# Lattice parameter a and density of states near the Fermi level computed for crystals of space group Fmm2 that contain silicon

For 6 crystals of space group Fmm2 that contain silicon, the lattice parameter a and density of states near the Fermi level given below were obtained from vdW-DF3-opt2 calculations performed with Quantum ESPRESSO 7.5.

| crystal | a (Å) | DOS within 0.2 eV of the Fermi level (states/eV per atom) |
|---|---|---|
| ZrHfTa2Si2 | 5.157 | 0.55 |
| Ti3MoSi2 | 4.964 | 0.77 |
| Zr3MoSi2 | 5.237 | 0.64 |
| ZrTa2MoSi2 | 5.102 | 0.65 |
| Ta3MoSi2 | 5.052 | 0.80 |
| V3MoSi2 | 4.878 | 1.07 |

For most of the crystals, a larger lattice parameter a goes together with a lower density of states near the Fermi level. Not all crystals follow this pattern. The lattice parameter a is larger for Zr3MoSi2 (5.237 Å) than for ZrHfTa2Si2 (5.157 Å), whereas the density of states near the Fermi level of Zr3MoSi2 (0.64 states/eV per atom) is higher than that of ZrHfTa2Si2 (0.55 states/eV per atom). The density of states near the Fermi level is highest for V3MoSi2 (1.07 states/eV per atom) and lowest for ZrHfTa2Si2 (0.55 states/eV per atom). For the 3 crystals that contain zirconium, the mean density of states near the Fermi level amounts to 0.61 states/eV per atom. The remaining crystals average 0.88 states/eV per atom.